### Worked example: the density of states near the Fermi level and density of crystals of three elements

Here we look at 6 crystals of three elements. Their density of states near the Fermi level and density, as listed below, are results of calculations with PBE, performed in GPAW 26.7.0. The mean atomic mass given in the table is not a result of the calculations. It follows directly from the chemical formula.

| crystal | structure | mean atomic mass (u) | DOS within 0.2 eV of the Fermi level (states/eV per atom) | density (g/cm³) |
|---|---|---|---|---|
| Ir3Te5Se | Cm | 143.74 | 0.197 | 10.091 |
| Ti2SiC | Pmmn | 33.96 | 0.398 | 4.231 |
| TiNiCu2 | F-43m | 58.41 | 0.902 | 7.616 |
| Hf6GaPb | Pm-3 | 168.48 | 1.044 | 12.985 |
| Co3Ni2Pd5 | P3m1 | 82.63 | 1.340 | 10.249 |
| CeZnCu | Imm2 | 89.68 | 2.098 | 7.561 |

Of the crystals in the table, Hf6GaPb has the highest density, 12.985 g/cm³, and Ti2SiC has the lowest, 4.231 g/cm³. Broadly speaking, the density increases with the mean atomic mass in this set, so that a higher mean atomic mass generally means a higher density.

Not every crystal fits this picture. For Ir3Te5Se the mean atomic mass is 143.74 u, which is higher than the 82.63 u of Co3Ni2Pd5, but for Co3Ni2Pd5 the density is 10.249 g/cm³, and that of Ir3Te5Se, 10.091 g/cm³, is lower. In units of g/cm³, the density is 1.6605 times the mean atomic mass in u divided by the volume per atom in Å³. In words, it is simply mass per atom over volume per atom.